# Calculated maximum zone-centre phonon frequency without LO shift, formation energy and band gap of crystals that contain calcium

The maximum zone-centre phonon frequency without LO shift, formation energy and band gap of 8 crystals that contain calcium were calculated with PBE in GPAW 26.7.0, and the results are collected in the following table. The mean atomic mass listed in the table is obtained from the formula and does not depend on the calculations.

<table>
<tr><th>crystal</th><th>structure</th><th>max. phonon at Γ, no LO shift (cm⁻¹)</th><th>formation energy (eV/atom)</th><th>mean atomic mass (u)</th><th>band gap (eV)</th></tr>
<tr><td>Ca2FeH6</td><td>Fm-3m</td><td>1714</td><td>-0.53</td><td>15.8</td><td>1.4</td></tr>
<tr><td>CaF2</td><td>Pnma</td><td>404</td><td>-3.85</td><td>26.0</td><td>7.4</td></tr>
<tr><td>CaCuF3</td><td>P2/m</td><td>535</td><td>-2.64</td><td>32.1</td><td>2.2</td></tr>
<tr><td>CaCoO2</td><td>P4/mmm</td><td>600</td><td>-1.83</td><td>32.8</td><td>0.0</td></tr>
<tr><td>CaGa2C2</td><td>P2/m</td><td>797</td><td>0.53</td><td>40.7</td><td>0.0</td></tr>
<tr><td>Ca6SbPCl6</td><td>P4/mmm</td><td>307</td><td>-1.97</td><td>43.3</td><td>1.8</td></tr>
<tr><td>Ca3Ag3BiP2</td><td>P-6</td><td>223</td><td>-0.66</td><td>79.4</td><td>0.0</td></tr>
<tr><td>CaPt2</td><td>cubic Laves</td><td>211</td><td>-0.91</td><td>143.4</td><td>0.0</td></tr>
</table>

With 1714 cm⁻¹, Ca2FeH6 has the highest maximum zone-centre phonon frequency without LO shift of all entries, whereas the maximum zone-centre phonon frequency without LO shift of CaPt2, 211 cm⁻¹, is the lowest. A higher mean atomic mass is, for most entries, accompanied by a lower maximum zone-centre phonon frequency without LO shift. One exception concerns CaGa2C2 and CaF2. The mean atomic mass is higher for CaGa2C2 (40.7 u) than for CaF2 (26.0 u), whereas the maximum zone-centre phonon frequency without LO shift is higher for CaGa2C2 (797 cm⁻¹) than for CaF2 (404 cm⁻¹).